A look at the maximum zone-centre phonon frequency without LO shift and elastic constant C33 of crystals that contain cobalt

What follows is a table of maximum zone-centre phonon frequency without LO shift and elastic constant C33 for 20 crystals that contain cobalt, all of it calculated with MEAM in LAMMPS.

```
crystal	structure	max. phonon at Γ, no LO shift (cm⁻¹)	C33 (GPa)
Co3Cu4	R-3m	230.9	278
CoNi2	CdI2 type	278.2	365
FeCoNi	P3m1	278.8	340
FeCoNi	I4mm	278.9	285
Fe4Co3Ni	P4/mmm	283.7	229
Fe2Co2Ni	R3m	284.2	322
Mn3Co3Ni4	P4mm	287.8	243
FeCo9	P-6m2	290.6	350
Fe2Co3Ni2	I4mm	291.8	256
MnFeCo3Ni3	P-4m2	292.8	269
Mn2Co3Ni3	P-4m2	296.1	250
MnCoNi6	R-3m	301.5	364
FeCoNi6	R-3m	302.1	371
FeCo4Ni3	P3m1	302.1	366
FeCoNi2	R3m	303.9	368
MnCo4Ni3	P-4m2	304.5	263
Fe9Co5Ni2	P4/mmm	307.5	229
Co7Pd3	P3m1	323.0	421
Co2Cu	I4/mcm	361.0	267
Al5Co4Ni	P4/m	412.9	233
```

Knowing the elastic constant C33 of a crystal in this table does not help much in guessing its maximum zone-centre phonon frequency without LO shift. Nearly equal elastic constants C33 need not mean similar maximum zone-centre phonon frequencies without LO shift. Fe4Co3Ni has 229 GPa and 283.7 cm⁻¹, Al5Co4Ni has 233 GPa and 412.9 cm⁻¹.